Calculated values of band gap, lattice parameter b and density for 14 crystals of space group P2 that contain oxygen follow. All runs used PBE in VASP.

| crystal | band gap (eV) | b (Å) | density (g/cm³) |
|---|---|---|---|
| Hf2WSiO8 | 0.0 | 5.5111 | 8.8 |
| ZnCdW2O8 | 2.9 | 5.9728 | 7.6 |
| CdCuW2O8 | 0.0 | 6.0358 | 7.5 |
| LaScTa2O8 | 3.9 | 5.8002 | 7.1 |
| LuScTaNbO8 | 3.7 | 5.7641 | 7.0 |
| LiAlW2O8 | 3.0 | 5.6546 | 6.9 |
| LaYTaNbO8 | 3.5 | 5.6395 | 6.6 |
| AlAuMo2O8 | 0.5 | 5.7924 | 6.6 |
| HfSi2GeO8 | 3.4 | 5.2719 | 5.7 |
| HfNbSi2O8 | 0.0 | 5.3610 | 5.7 |
| AlAgMo2O8 | 1.0 | 5.8209 | 5.5 |
| AlCuMo2O8 | 0.6 | 5.6403 | 5.4 |
| MgCdMo2O8 | 2.4 | 5.9096 | 5.2 |
| Zr2TiSi3O12 | 4.1 | 5.7843 | 2.8 |

- Across these entries, lattice parameter b and density vary without a clear connection.
- The lattice parameter b shows no steady direction in the series AlCuMo2O8 5.6403 Å, AlAgMo2O8 5.8209 Å, AlAuMo2O8 5.7924 Å, where one element moves down a group.
- AlAuMo2O8 (5.7924 Å) and Zr2TiSi3O12 (5.7843 Å) nearly match in lattice parameter b. In density they differ clearly, 6.6 g/cm³ against 2.8 g/cm³.
- The largest lattice parameter b belongs to CdCuW2O8, the smallest to HfSi2GeO8.

As is usual for PBE, the calculated band gaps are expected to be smaller than measured ones. Whether every crystal listed can be made is not settled by these calculations. Some are known only on paper.